Calculations with MACE-MPA-0 in MACE give the transverse speed of sound, mean nearest-neighbour distance, Poisson's ratio and shear modulus of the 7 crystals that contain indium collected in the table.

| crystal | structure | transverse speed of sound (km/s) | mean nearest-neighbour distance (Å) | Poisson's ratio | shear modulus (GPa) |
|---|---|---|---|---|---|
| AlIn3O6 | R32 | 3.4 | 2.03 | 0.311 | 73.45 |
| Al4InAs2P3 | Imm2 | 3.3 | 2.42 | 0.306 | 37.64 |
| Y3ScIn2N6 | Pmmm | 4.0 | 2.38 | 0.228 | 103.15 |
| HfIn3N4 | Pm-3m | 2.7 | 2.35 | 0.310 | 69.82 |
| Y2InN3 | Pmmm | 3.9 | 2.41 | 0.234 | 97.20 |
| LuInN2 | P4/mmm | 3.5 | 2.35 | 0.217 | 124.71 |
| Y3In2N5 | Immm | 3.7 | 2.38 | 0.248 | 92.90 |

The highest shear modulus in the table belongs to LuInN2, at 124.71 GPa, and the lowest to Al4InAs2P3, at 37.64 GPa. On the whole, the shear modulus is lower where the Poisson's ratio is higher, though the tendency is not without exceptions. An exception is AlIn3O6: its Poisson's ratio is higher than that of Al4InAs2P3 (0.311 against 0.306), yet its shear modulus is higher (73.45 GPa against 37.64 GPa).